The table lists ionisation energy, minimum direct gap and mean nearest-neighbour distance for 9 films that contain strontium, calculated with PBEsol in GPAW.

| crystal | crystal structure | film | ionisation energy (eV) | minimum direct gap (eV) | mean nearest-neighbour distance (Å) |
|---|---|---|---|---|---|
| Sr2ZrTiO6(100) | I4/m | 8.4 Å | 6.09 | 2.95 | 2.04 |
| SrCa2F6(100) | I4/mmm | 7.8 Å | 6.74 | 5.73 | 2.31 |
| SrF2(001) | Pnma | 3.7 Å | 8.58 | 7.07 | 2.36 |
| SrCaF4(101) | P4/mmm | 6.5 Å | 7.71 | 6.39 | 2.37 |
| BaSrF4(100) | P4/nmm | 4.2 Å | 6.94 | 5.88 | 2.43 |
| SrCd2As2(0001) | P-3m1 | 22.0 Å | 4.21 | 0.21 | 2.77 |
| BaSrPI(11-20) | R3m | 4.6 Å | 3.28 | 1.39 | 2.97 |
| Sr2PbSe3(001) | – | 9 Å, Sr at the surface | 4.13 | 1.17 | 3.04 |
| SrSe(110) | rock salt | 6.6 Å | 3.78 | 1.12 | 3.05 |

- Of all entries, SrSe(110) shows the largest mean nearest-neighbour distance (3.05 Å) and Sr2ZrTiO6(100) the smallest (2.04 Å).
- A higher ionisation energy mostly goes with a smaller mean nearest-neighbour distance in this table.
- Compared with Sr2ZrTiO6(100), SrCaF4(101) has a higher ionisation energy (7.71 eV against 6.09 eV) but a larger mean nearest-neighbour distance (2.37 Å against 2.04 Å), contrary to the tendency.